# Density of states near the Fermi level, degree of spin polarisation near the Fermi level and net spin moment per atom: results for crystals of three elements

Below are 12 crystals of three elements with their density of states near the Fermi level, degree of spin polarisation near the Fermi level and net spin moment per atom. We computed them with PW91, using GPAW 26.7.0. The relaxed structures come from PBE. Unlike the other columns, the mean atomic mass follows directly from the formula.

| crystal | structure | DOS within 0.2 eV of the Fermi level (states/eV per atom) | degree of spin polarisation (%) | mean atomic mass (u) | net moment per atom (μB) |
|---|---|---|---|---|---|
| CsCuCl3 | P6_3/mmc | 0.82 | 98.0 | 61 | 0.199 |
| MnCo2Ge | Heusler | 0.33 | 97.5 | 61 | 1.251 |
| CoNiPd | P3m1 | 1.25 | 72.2 | 75 | 0.927 |
| Fe4Co3Pt | Cmmm | 0.98 | 69.0 | 74 | 2.126 |
| InCo4Ge | P-6m2 | 1.73 | 64.0 | 71 | 0.626 |
| Fe2NiPt | P3m1 | 1.01 | 63.8 | 91 | 1.602 |
| AlCo4Ge | P-6m2 | 1.60 | 62.0 | 56 | 0.497 |
| BiFeO3 | R3c | 0.64 | 58.1 | 63 | 0.733 |
| KMnP | P4/nmm | 0.74 | 44.9 | 42 | 0.542 |
| LaFeSi | I4_1md | 1.24 | 42.0 | 74 | 0.537 |
| Mn2AlB2 | Cmmm | 0.57 | 19.2 | 32 | 0.111 |
| MnRh2Ge | Heusler | 0.53 | 11.1 | 83 | 1.166 |

- The largest net spin moment per atom is found for Fe4Co3Pt (2.126 μB), the smallest net spin moment per atom for Mn2AlB2 (0.111 μB).
- A higher mean atomic mass tends to go with a larger net spin moment per atom.
- The trend fails for LaFeSi and MnCo2Ge. LaFeSi has the higher mean atomic mass of the two, 74 u against 61 u. Still, its net spin moment per atom is smaller, at 0.537 μB against 1.251 μB.
- This also happens for CsCuCl3 and KMnP. CsCuCl3 has the higher mean atomic mass, 61 u compared with 42 u. Still, the net spin moment per atom of CsCuCl3 is smaller, 0.199 μB compared with 0.542 μB.